## Calculated mean nearest-neighbour distance and surface energy of films with (11-20) faces that contain bismuth

The table below lists the mean nearest-neighbour distance and surface energy of 9 films with (11-20) faces that contain bismuth. All values were calculated with MACE-MPA-0 in MACE 0.3.16.

| crystal | crystal structure | film | mean nearest-neighbour distance (Å) | surface energy (J/m²) |
|---|---|---|---|---|
| MnBi(11-20) | NiAs type | 6.5 Å | 2.8367 | 0.83 |
| NaBiS2(11-20) | R-3m | 6.0 Å | 2.8146 | 0.58 |
| Na6BiSb(11-20) | P-6m2 | 8.1 Å | 3.0939 | 0.33 |
| CuBi(11-20) | NiAs type | 6.6 Å | 2.6706 | 0.53 |
| LaBiS3(11-20) | P3m1 | 6.9 Å | 2.6565 | 0.26 |
| Lu2BiP(11-20) | R-3m | 6.0 Å | 2.8127 | 1.03 |
| Bi(11-20) | R-3m | 11.4 Å | 3.0360 | 0.32 |
| GaInBi2(11-20) | P3m1 | 4.6 Å | 2.7978 | 0.23 |
| ZnInNiBi(11-20) | P3m1 | 6.4 Å | 2.5836 | 0.59 |

The mean nearest-neighbour distance and the surface energy appear to vary independently of each other within this set. With mean nearest-neighbour distances of 2.8127 Å and 2.7978 Å, Lu2BiP(11-20) and GaInBi2(11-20) are close in mean nearest-neighbour distance. In surface energy they are far apart, at 1.03 J/m² and 0.23 J/m².